The following table gives calculated values for the density of states near the Fermi level and net spin moment per atom of 8 crystals that contain tellurium. The calculations were carried out in GPAW 26.7.0 with LDA. The geometry of each crystal was fixed in advance by a relaxation with PBE. Unlike the other columns, the mean atomic mass does not come from the calculations but from the formula of each crystal.

| crystal | structure | DOS within 0.2 eV of the Fermi level (states/eV per atom) | mean atomic mass (u) | net moment per atom (μB) |
|---|---|---|---|---|
| Li2FeTe2 | P-4m2 | 0.97 | 65.0 | 0.8 |
| CrTe | NiAs type | 0.65 | 89.8 | 1.9 |
| MnCuTe2 | P-3m1 | 0.51 | 93.4 | 1.0 |
| Co3CuTe4 | P2/m | 0.84 | 93.8 | 0.0 |
| V2Te3 | R-3 | 1.20 | 96.9 | 0.8 |
| Co3PtTe4 | P2/m | 0.91 | 110.3 | 0.0 |
| IrMoTe2Se2 | P2/m | 0.56 | 116.9 | 0.1 |
| TaVTe8 | P422 | 0.37 | 125.3 | 0.0 |

The table suggests an inverse connection between net spin moment per atom and mean atomic mass. Crystals with a larger net spin moment per atom usually show a lower mean atomic mass. The trend does not hold for IrMoTe2Se2 and Co3CuTe4. Although the net spin moment per atom of IrMoTe2Se2 is larger (0.1 μB compared with 0.0 μB), its mean atomic mass of 116.9 u is higher than the 93.8 u of Co3CuTe4.